The work function and density of states near the Fermi level below are computed values. We got them with LDA in SIESTA 5.4.2, for 14 films with (010) faces. The structures weren't relaxed with the same method. That was done beforehand with PBE.

| crystal | crystal structure | film | work function (eV) | DOS within 0.2 eV of the Fermi level (states/eV per atom) |
|---|---|---|---|---|
| PtSi(010) | – | 7 Å, Pt at the surface | 5.042 | 0.38 |
| Pt2SiGe(010) | Pmc2_1 | 6.1 Å | 4.971 | 0.55 |
| TaWO4(010) | Cmmm | 10.7 Å | 4.944 | 0.50 |
| W5Mo(010) | Cmmm | 13.5 Å | 4.701 | 0.65 |
| TiPdSi2(010) | P2_1/m | 7.1 Å | 4.590 | 0.64 |
| TaW(010) | – | 12 Å, Ta at the surface | 4.582 | 0.81 |
| TaMo(010) | Cmmm | 9.3 Å | 4.488 | 0.81 |
| Ta3W5Mo2(010) | – | 12 Å, Mo at the surface | 4.483 | 0.68 |
| HfTiSi4(010) | Amm2 | 5.4 Å | 4.458 | 0.80 |
| Ta3CN2(010) | Amm2 | 4.6 Å | 4.370 | 1.06 |
| TaNb3O8(010) | Cmmm | 10.5 Å | 4.176 | 0.44 |
| HfNbO4(010) | Pmmn | 5.4 Å | 3.675 | 0.34 |
| YVSi2(010) | Pmc2_1 | 5.4 Å | 3.159 | 1.34 |
| Zr2HfCN2(010) | Imm2 | 4.6 Å | 2.579 | 0.41 |

Sort by the density of states near the Fermi level and look at the work function. It jumps around. No clear relation. Split the table. The 3 crystals that contain oxygen have a mean density of states near the Fermi level of 0.43 states/eV per atom. The others have 0.74 states/eV per atom. For the density of states near the Fermi level, the two ends are YVSi2(010) at 1.34 states/eV per atom and HfNbO4(010) at 0.34 states/eV per atom.